## Calculated maximum atomic spin moment and density of states near the Fermi level of point defects in crystals that contain ruthenium

For 12 point defects in crystals that contain ruthenium, the table lists the maximum atomic spin moment and density of states near the Fermi level as computed with r2SCAN. I ran all calculations in the unnamed code. All structures were relaxed with PBE prior to the calculations reported here.

| crystal | crystal structure | defect | max. spin moment of an atom (μB) | DOS within 0.4 eV of the Fermi level (states/eV per atom) |
|---|---|---|---|---|
| Ba2TiRuO6 | P4/mmm | Bi-doped, cell of 40 atoms | 1.32 | 0.20 |
| Sr2HfRuO6 | C2/m | La-doped, cell of 40 atoms | 1.05 | 0.25 |
| TaAlRu2 | P4/mmm | Mo-doped, cell of 32 atoms | 0.95 | 0.25 |
| TiRuO4 | Cmmm | In-doped, cell of 24 atoms | 1.27 | 0.25 |
| FeRuBi2O6 | R3 | Pt-doped, cell of 40 atoms | 3.70 | 0.30 |
| BaSrRu2O6 | Imm2 | O vacancy (site 1 of 3), cell of 29 atoms | 1.53 | 0.30 |
| Sr3VRuO7 | I4mm | V interstitial, cell of 25 atoms | 1.65 | 0.38 |
| GdPdRuSi2 | I-4m2 | Si-on-Pd antisite, cell of 25 atoms | 7.08 | 0.46 |
| Au4Ru | R-3m | 14.3% Pt, +1.5% biaxial strain in the (0001) plane | 1.47 | 0.48 |
| NiRu3 | P-6m2 | Fe-doped, +1% biaxial strain in the (0001) plane, cell of 36 atoms | 3.14 | 0.97 |
| CoIrRu2 | P3m1 | 16.7% Au | 2.09 | 0.99 |
| Co2Ni2Ru | R-3m | 25% Mn | 2.98 | 1.07 |

A larger maximum atomic spin moment mostly goes along with a higher density of states near the Fermi level in this set. An exception is found for Pt-doped FeRuBi2O6 and Au4Ru with 14.3% Pt: the maximum atomic spin moment of Pt-doped FeRuBi2O6 is larger (3.70 μB against 1.47 μB), yet its density of states near the Fermi level is lower (0.30 states/eV per atom against 0.48 states/eV per atom). In terms of maximum atomic spin moment, the Si-on-Pd antisite in GdPdRuSi2 (7.08 μB) and Mo-doped TaAlRu2 (0.95 μB) mark the two ends of the set.